Below you'll find 9 sheets that contain germanium with their layer spacing, mean nearest-neighbour distance and band gap. These are calculated values. The method was rev-vdW-DF2, run in VASP.

<table>
<tr><th>crystal</th><th>form</th><th>layer spacing (Å)</th><th>mean nearest-neighbour distance (Å)</th><th>band gap (eV)</th></tr>
<tr><td>Ga2GeTe4</td><td>2 layers</td><td>13.2698</td><td>2.7953</td><td>0.000</td></tr>
<tr><td>GeSnBi4Se8</td><td>2 layers</td><td>13.3082</td><td>2.8420</td><td>0.000</td></tr>
<tr><td>GeSe2</td><td>2 layers</td><td>6.0493</td><td>2.5853</td><td>0.000</td></tr>
<tr><td>ScGeSbTe4</td><td>2 layers</td><td>13.7621</td><td>2.9318</td><td>0.222</td></tr>
<tr><td>Ge2BiSbSe5</td><td>parallel, Se over Sb</td><td>16.4694</td><td>2.8239</td><td>0.409</td></tr>
<tr><td>Ge2Sb2S5</td><td>turned 180°, S over a deeper S</td><td>15.5258</td><td>2.6865</td><td>0.486</td></tr>
<tr><td>MnGeP2Se6</td><td>2 layers</td><td>6.7179</td><td>2.3355</td><td>0.549</td></tr>
<tr><td>GeAs</td><td>2 layers</td><td>6.5849</td><td>2.4761</td><td>0.696</td></tr>
<tr><td>GeIBr</td><td>parallel, I over Ge</td><td>6.6695</td><td>2.8991</td><td>1.913</td></tr>
</table>

I see no clear relation between mean nearest-neighbour distance and band gap in this table.